This entry recorded the effective electron mass, density and mean nearest-neighbour distance of 8 crystals that contain carbon. All values were calculated at the PBEsol level with VASP 6.6.1.

```
crystal    structure  electron mass (mₑ)  density (g/cm³)  mean nearest-neighbour distance (Å)
AlGa7C2O8         P1               0.288             4.55                                1.862
Si7SnC8           Cm               0.293             3.90                                1.893
ZrSi2C3       P6_3mc               0.482             4.18                                1.938
Ca2HgC3N6       C2/m               1.318             3.92                                1.535
Na2Zn2SeC       P4mm               0.119             4.24                                2.448
LiAgCO3           Cc               0.666             4.37                                1.554
Sn2CN4          Aea2               0.591             3.81                                1.676
LuScC3N6          Cm               0.866             4.54                                1.408
```

No crystal in the table exceeded Na2Zn2SeC in mean nearest-neighbour distance, which came to 2.448 Å, and none fell below LuScC3N6, at 1.408 Å. The crystals with the larger effective electron mass generally had the smaller mean nearest-neighbour distance. An exception was ZrSi2C3: its effective electron mass of 0.482 mₑ was larger than the 0.288 mₑ of AlGa7C2O8, yet its mean nearest-neighbour distance, 1.938 Å, was larger than that of AlGa7C2O8, 1.862 Å.